# Crystals that contain hafnium: mean nearest-neighbour distance, formation energy and density

VASP calculations with PBE provided the mean nearest-neighbour distance, formation energy and density of the 17 crystals that contain hafnium in the table.

<table>
<tr><th>crystal</th><th>mean nearest-neighbour distance (Å)</th><th>formation energy (eV/atom)</th><th>density (g/cm³)</th></tr>
<tr><td>HfTiMo2Si4 (Pmm2)</td><td>2.586</td><td>−0.3366</td><td>7.014</td></tr>
<tr><td>Zr2HfCrN4 (P4mm)</td><td>2.157</td><td>−1.4134</td><td>8.511</td></tr>
<tr><td>HfSnS4 (I4_1/a)</td><td>2.495</td><td>−0.8110</td><td>5.556</td></tr>
<tr><td>Zr2HfMoS8 (C2/m)</td><td>2.501</td><td>−1.2537</td><td>4.412</td></tr>
<tr><td>Zr2HfGeSe8 (P-42m)</td><td>2.592</td><td>−0.8801</td><td>6.284</td></tr>
<tr><td>BaHfInSi2 (Cmmm)</td><td>2.778</td><td>−0.2365</td><td>6.594</td></tr>
<tr><td>Ba2SrHf4PbO12 (I4/mmm)</td><td>2.251</td><td>−3.1879</td><td>8.451</td></tr>
<tr><td>Hf5PCN3 (Cm)</td><td>2.255</td><td>−1.3533</td><td>12.376</td></tr>
<tr><td>ZrHf3Se8 (Immm)</td><td>2.632</td><td>−1.1921</td><td>6.576</td></tr>
<tr><td>BaHfO2 (R3m)</td><td>2.167</td><td>−2.2880</td><td>7.043</td></tr>
<tr><td>HfTaC2 (P-6m2)</td><td>2.181</td><td>−0.6218</td><td>11.428</td></tr>
<tr><td>Sr2Hf2Pb2Bi (Cc)</td><td>3.057</td><td>−0.2350</td><td>8.910</td></tr>
<tr><td>Hf2Ta3C5 (C2/m)</td><td>2.251</td><td>−0.8222</td><td>13.643</td></tr>
<tr><td>Hf4Ti3C3N4 (I4mm)</td><td>2.174</td><td>−1.3945</td><td>9.996</td></tr>
<tr><td>Hf3TiC4 (P4/mmm)</td><td>2.243</td><td>−0.9411</td><td>10.896</td></tr>
<tr><td>Hf2SiGeO8 (Cmmm)</td><td>1.888</td><td>−2.7176</td><td>7.508</td></tr>
<tr><td>HfNbO4 (I-4m2)</td><td>2.054</td><td>−2.9846</td><td>6.733</td></tr>
</table>

The formation energy ranges from −3.1879 eV/atom for Ba2SrHf4PbO12 to −0.2350 eV/atom for Sr2Hf2Pb2Bi. Crystals with a higher formation energy generally have a larger mean nearest-neighbour distance as well. HfTaC2 and Zr2HfMoS8 are one exception. HfTaC2 has the higher formation energy of the two, −0.6218 eV/atom compared with −1.2537 eV/atom, while its mean nearest-neighbour distance, 2.181 Å, is smaller than that of Zr2HfMoS8, 2.501 Å. The 4 crystals that contain oxygen have a mean formation energy of −2.7945 eV/atom, the others a mean of −0.8839 eV/atom.